## Mean nearest-neighbour distance, formation energy and density of states near the Fermi level for a set of crystals that contain tin

Calculations with PBE+D3(BJ) in VASP 6.6.1 were performed for 17 crystals that contain tin, and the resulting mean nearest-neighbour distance, formation energy and density of states near the Fermi level are collected in the table below. It should be noted that the mean atomic mass is taken from the formula rather than from the calculations.

\begin{tabular}{lrrrrr}
\hline
crystal & structure & mean nearest-neighbour distance (Å) & formation energy (eV/atom) & DOS within 0.2 eV of the Fermi level (states/eV per atom) & mean atomic mass (u) \\
\hline
NbSn2S6 & P-3m1 & 2.5399 & -0.6896 & 0.266 & 58.1 \\
SnSO & P4/nmm & 2.3966 & -0.7635 & 0.437 & 55.6 \\
ZrTaSnS6 & Cm & 2.4991 & -1.0705 & 0.244 & 64.8 \\
TaSn2Se3S3 & P3m1 & 2.6024 & -0.5605 & 0.244 & 83.5 \\
ReSnS4 & P-6m2 & 2.4942 & -0.2586 & 0.379 & 72.2 \\
HfSnTeSe3 & Cm & 2.7203 & -0.7139 & 0.283 & 110.3 \\
NbSnTe4 & P3m1 & 2.8749 & -0.1853 & 0.840 & 120.3 \\
CuSn2 & I4/mmm & 2.8535 & 0.0560 & 0.386 & 100.3 \\
Ta2SnSe6 & C2/m & 2.6363 & -0.6051 & 0.335 & 106.0 \\
GeSnSe4 & P-3m1 & 2.6590 & -0.2399 & 0.182 & 84.5 \\
ReWSnSe6 & Cm & 2.5781 & -0.2063 & 0.340 & 107.0 \\
SnC7 & P-6m2 & 1.6770 & 2.2534 & 0.099 & 25.3 \\
SnBi2P2I2 & R3m & 2.9234 & -0.0938 & 0.581 & 121.8 \\
NbSnS4 & P-6m2 & 2.5368 & -0.6670 & 0.552 & 56.6 \\
TiSn2Te6 & P-3m1 & 2.9030 & -0.2755 & 0.584 & 116.8 \\
NbSnSe4 & P-3m1 & 2.6588 & -0.5411 & 0.379 & 87.9 \\
Cd2Sn2TeS3 & P3m1 & 2.6747 & -0.3995 & 0.065 & 85.8 \\
\hline
\end{tabular}

For most entries, a larger mean nearest-neighbour distance is accompanied by a higher mean atomic mass. An exception is found in GeSnSe4 and ReWSnSe6: GeSnSe4 has the larger mean nearest-neighbour distance of the two (2.6590 Å against 2.5781 Å), yet its mean atomic mass is lower than that of ReWSnSe6 (84.5 u against 107.0 u).

Cd2Sn2TeS3 and Ta2SnSe6 constitute a further counterexample. The larger mean nearest-neighbour distance is obtained for Cd2Sn2TeS3, at 2.6747 Å compared with 2.6363 Å for Ta2SnSe6. Nevertheless, the mean atomic mass of Cd2Sn2TeS3 (85.8 u) is lower than the 106.0 u calculated for Ta2SnSe6. NbSn2S6 (mean nearest-neighbour distance 2.5399 Å, mean atomic mass 58.1 u) and ReWSnSe6 (mean nearest-neighbour distance 2.5781 Å, mean atomic mass 107.0 u) agree closely in the first property but not in the second. In this set, the mean nearest-neighbour distance is largest for SnBi2P2I2 and smallest for SnC7, with values of 2.9234 Å and 1.6770 Å.